### Comparing Young's modulus, minimum optical phonon frequency and elastic constant C11 across crystals that contain tungsten

For 6 crystals that contain tungsten, we worked out the Young's modulus, minimum optical phonon frequency and elastic constant C11. The method was SevenNet-l3i5+D3(BJ), and the program was SevenNet 0.13.0. The table shows the values.

```
crystal    structure  Young's modulus (GPa)  min. optical phonon at Γ (cm⁻¹)  C11 (GPa)
WS2              R3m                     84                              243     206.04
WS2         P6_3/mmc                     73                               20     204.98
W2Mo2SeS7       P3m1                     70                               13     190.95
WMoSe2S2       P-6m2                     62                               19     172.17
WSnS4          P-6m2                     71                               28     163.01
Rb3W2Cl9    P6_3/mmc                     17                              -28      23.56
```

Of all the crystals, WS2 (R3m) has the highest elastic constant C11 (206.04 GPa). Rb3W2Cl9 has the lowest elastic constant C11 (23.56 GPa). There is a trend in the table. Crystals with a higher Young's modulus tend to have a higher elastic constant C11. WSnS4 and W2Mo2SeS7 go against this trend. The Young's modulus of WSnS4 is higher (71 GPa against 70 GPa). But its elastic constant C11 is lower (163.01 GPa against 190.95 GPa). Some frequencies in the table are negative. These are imaginary frequencies. They show that the structure is not stable in this form.